The calculations cover 14 crystals that contain bismuth. They were run with PBEsol in the unnamed code. The table collects the resulting density and volume per atom. The column for mean atomic mass comes from the chemical formula alone.

| crystal | structure | density (g/cm³) | mean atomic mass (u) | volume per atom (Å³) |
|---|---|---|---|---|
| Li8Ag4Bi3Sb | P-43m | 6.879 | 77.23 | 18.6 |
| BiSb7 | R3m | 7.175 | 132.66 | 30.7 |
| Ba2TaBiO6 | R-3 | 8.134 | 76.06 | 15.5 |
| In4Bi3Sb | P-43m | 6.762 | 151.00 | 37.1 |
| Sn2Bi2O7 | Fd-3m | 8.506 | 69.76 | 13.6 |
| In5Bi2AsP2 | Cm | 6.169 | 112.89 | 30.4 |
| La2ScBiO6 | P4/mmm | 6.989 | 62.77 | 14.9 |
| PdPtSnBi | P3m1 | 12.382 | 157.30 | 21.1 |
| Ag2Bi2Te3S3 | Cm | 6.601 | 111.27 | 28.0 |
| Li2Mg2BiAs | Pmm2 | 4.818 | 57.73 | 19.9 |
| Bi2SO2 | Pnnm | 9.209 | 96.40 | 17.4 |
| Li3LaBi2 | P-3m1 | 6.748 | 96.28 | 23.7 |
| SrBiAsO6 | P312 | 6.075 | 51.95 | 14.2 |
| NaBiS2 | I4_1/amd | 5.361 | 74.02 | 22.9 |

The volume per atom and the mean atomic mass tend to go together. A larger volume per atom mostly comes with a higher mean atomic mass. Compare NaBiS2 with Bi2SO2. The volume per atom of NaBiS2 is larger, 22.9 Å³ against 17.4 Å³. But the mean atomic mass of NaBiS2 is lower, 74.02 u against 96.40 u. In5Bi2AsP2 and PdPtSnBi give another counterexample. Here In5Bi2AsP2 has a larger volume per atom than PdPtSnBi, at 30.4 Å³ versus 21.1 Å³. But the mean atomic mass of In5Bi2AsP2 is lower, at 112.89 u versus 157.30 u. Of all crystals in the table, In4Bi3Sb has the largest volume per atom, at 37.1 Å³. The smallest volume per atom belongs to Sn2Bi2O7, at 13.6 Å³.